## Computed formation energy, Debye temperature and mean nearest-neighbour distance for a set of crystals that contain cobalt

This table gives formation energy, Debye temperature and mean nearest-neighbour distance for 14 crystals that contain cobalt. The values are not measured. They were calculated with HSE06, using the unnamed code.

```
crystal,formation energy (eV/atom),elastic Debye temperature (K),mean nearest-neighbour distance (Å)
LiCo2Si (Heusler),-0.199,728,2.3305
Al4Co2CuRu (I4/mmm),-0.517,610,2.4431
Al4Co2AgRu (I4/mmm),-0.423,554,2.4678
Al4CoNi2Rh (Pmmm),-0.781,541,2.4813
Ti2Co3PtIr2 (C2/m),-0.344,494,2.6096
Nb3V3CoRh (R3),-0.141,470,2.4846
HfV3Co4 (Im-3m),-0.322,468,2.5938
CoSn (P6/mmm),0.165,405,2.5704
Co3Pt (Cu3Au type),-0.255,370,2.6206
Co2IrSn3 (Cmmm),-0.023,362,2.6117
CoGe2 (I4/mmm),0.424,318,2.5002
FeCo2Pb (Heusler),0.103,302,2.6554
CoPt3 (Cu3Au type),-0.387,289,2.7449
CoPtBr6 (R-3),-0.544,196,2.5045
```

When the crystals are compared by mean nearest-neighbour distance, those with a larger mean nearest-neighbour distance mostly have a lower Debye temperature. Co3Pt and CoPtBr6 do not follow this tendency. Co3Pt has the larger mean nearest-neighbour distance (2.6206 Å against 2.5045 Å), but its Debye temperature is higher (370 K against 196 K). Averaged over the 3 crystals that contain aluminium, the Debye temperature is 568 K. Averaged over the rest, it is 400 K.